### Electron affinity, band gap and ionisation energy calculated for films with (11-20) faces that contain oxygen

Here the electron affinity, band gap and ionisation energy of 6 films with (11-20) faces that contain oxygen are shown. Each value was calculated in SIESTA, with vdW-DF as the method. The structures were not relaxed in these calculations. They had already been relaxed with PBEsol.

```
crystal          crystal structure   film  electron affinity (eV)  band gap (eV)  ionisation energy (eV)
InGaZnO4(11-20)                R3m  8.3 Å                    4.65           1.58                     6.2
AlInO3(11-20)                  R3c  5.2 Å                    4.80           1.71                     6.5
MgZn3O4(11-20)                P3m1  4.9 Å                    3.44           2.21                     5.6
ZnGeO3(11-20)                  R-3  5.0 Å                    4.82           2.23                     7.0
AlGaO3(11-20)                  R3c  7.3 Å                    4.84           2.32                     7.2
MgAlGaO4(11-20)                R3m  7.9 Å                    3.27           2.58                     5.8
```

The smallest electron affinity in this set, 3.27 eV, belongs to MgAlGaO4(11-20), and the largest electron affinity, 4.84 eV, belongs to AlGaO3(11-20). When the crystals are compared in pairs, the one with the higher ionisation energy usually also has the larger electron affinity. The trend does not hold everywhere. Compared with MgZn3O4(11-20), MgAlGaO4(11-20) has a higher ionisation energy (5.8 eV against 5.6 eV), but its electron affinity is smaller (3.27 eV against 3.44 eV).